**Computed mean nearest-neighbour distance and Poisson's ratio for crystals that contain gallium**

For 10 crystals that contain gallium I have computed the mean nearest-neighbour distance and Poisson's ratio with MACE-MPA-0, using MACE. The results are collected in the table below.

| crystal | structure | mean nearest-neighbour distance (Å) | Poisson's ratio |
|---|---|---|---|
| Al2GaInSe6 | R3 | 2.5243 | 0.37 |
| Gd3GaO6 | R3 | 2.1244 | 0.33 |
| ScGaIn6O12 | R3 | 2.1002 | 0.32 |
| GaB3Sb4 | P-43m | 2.3590 | 0.31 |
| GaBiSb2Se6 | P1 | 2.5448 | 0.31 |
| AlGa2InSb4 | P3m1 | 2.7039 | 0.29 |
| Al2GaBP3N | Amm2 | 1.9870 | 0.28 |
| AlGa4Sb5 | I-4 | 2.6816 | 0.28 |
| Ga4SbAs3 | P-43m | 2.5241 | 0.28 |
| GaN | rock salt | 2.1322 | 0.26 |

The highest Poisson's ratio in the table belongs to Al2GaInSe6 and the lowest to GaN. The mean nearest-neighbour distance gives little indication of the Poisson's ratio here. The two do not appear to be related in any clear way. Although the mean nearest-neighbour distance of Al2GaInSe6 (2.5243 Å) is close to that of Ga4SbAs3 (2.5241 Å), their Poisson's ratios differ markedly, at 0.37 and 0.28.